Computed effective hole mass and formation energy for a set of crystals that contain sulfur

The following table holds the effective hole mass and formation energy of 14 crystals that contain sulfur. The values come from calculations in the unnamed plane-wave code with r2SCAN+D3(BJ). Unlike the other columns, the mean atomic mass comes directly from the formula.

| crystal | mean atomic mass (u) | hole mass (mₑ) | formation energy (eV/atom) |
|---|---|---|---|
| Sn4Se7S (P3m1) | 88.31 | 0.597 | -0.46 |
| H2C9S2N2Cl2 (P-1) | 16.07 | 1.108 | 0.03 |
| Mo3TeSeS4 (Cm) | 69.18 | 0.912 | -0.88 |
| Zn5CdTe5S (P3m1) | 92.45 | 0.346 | -0.55 |
| Hf3Se2S4 (C2/m) | 91.29 | 0.311 | -1.78 |
| GaInS2 (P6_3mc) | 62.17 | 0.406 | -0.76 |
| NbSbS4 (I-4) | 57.15 | 0.519 | -0.55 |
| Ag2SnSeS2 (Cmc2_1) | 79.59 | 0.240 | -0.33 |
| Bi4Te4SeS (P2/m) | 145.74 | 0.195 | -0.35 |
| Zn4Te2SeS (P3m1) | 78.47 | 0.299 | -0.67 |
| Sb4Se3S3 (P2/m) | 82.01 | 0.448 | -0.28 |
| MgHg4S5 (I-4m2) | 98.70 | 0.178 | -0.55 |
| In3TeSeS (Cm) | 97.18 | 0.294 | -0.60 |
| Ga2Se2S3 (C2/m) | 56.22 | 0.365 | -0.50 |

Across the table, the effective hole mass mostly decreases as the mean atomic mass increases. Sn4Se7S and Ga2Se2S3 depart from this tendency. The mean atomic mass of Sn4Se7S is higher (88.31 u against 56.22 u), but its effective hole mass is larger (0.597 mₑ against 0.365 mₑ).